Table below has 17 point defects in crystals that contain iron. Columns: density of states near the Fermi level and maximum atomic spin moment. All values calculated with PBEsol in VASP 6.6.1.

| crystal | crystal structure | defect | DOS within 0.4 eV of the Fermi level (states/eV per atom) | max. spin moment of an atom (μB) |
|---|---|---|---|---|
| Li3Fe3TeO8 | R-3m | 6.25% P | 0.453 | 3.684 |
| Ba2NbFeO6 | P4/mmm | Fe interstitial, cell of 31 atoms | 0.334 | 3.348 |
| FeNi6Pt | P4/mmm | Pt-on-Ni antisite (next to 4 Fe and 8 Ni), cell of 32 atoms | 1.200 | 2.802 |
| LiFeP | P4/nmm | Fe-on-Li antisite, cell of 24 atoms | 0.638 | 2.752 |
| Fe6CoNi2Pd | P4mm | 16.7% Ga | 0.890 | 2.716 |
| Fe9Co7 | Pm-3m | 11.1% Mn | 0.828 | 2.668 |
| MnFe2Si | Heusler | Ru-doped, cell of 32 atoms | 0.798 | 2.434 |
| FeCoNi | I4mm | Al-doped, cell of 27 atoms | 1.061 | 2.433 |
| FeSe3C | R-3c | Al-doped, cell of 30 atoms | 0.589 | 2.214 |
| Fe | bcc | Al-doped, cell of 32 atoms | 0.933 | 2.152 |
| YFe3 | R-3m | 11.1% Co | 1.049 | 2.126 |
| Fe3Ge2 | P-6m2 | 5.56% Al | 0.815 | 2.039 |
| CaTaFe4 | F-43m | Ca vacancy, cell of 23 atoms | 0.913 | 1.935 |
| Fe2Si | I4/mmm | Sb-doped, cell of 27 atoms | 0.874 | 1.819 |
| HfFe2 | cubic Laves | Ta-doped, cell of 24 atoms | 0.932 | 1.738 |
| FeNiB2 | I-4m2 | 10% Cu | 0.553 | 1.123 |
| ThFe2SiC | Cmcm | Th vacancy, cell of 29 atoms | 0.857 | 0.614 |

Sorting by maximum atomic spin moment says little about density of states near the Fermi level here.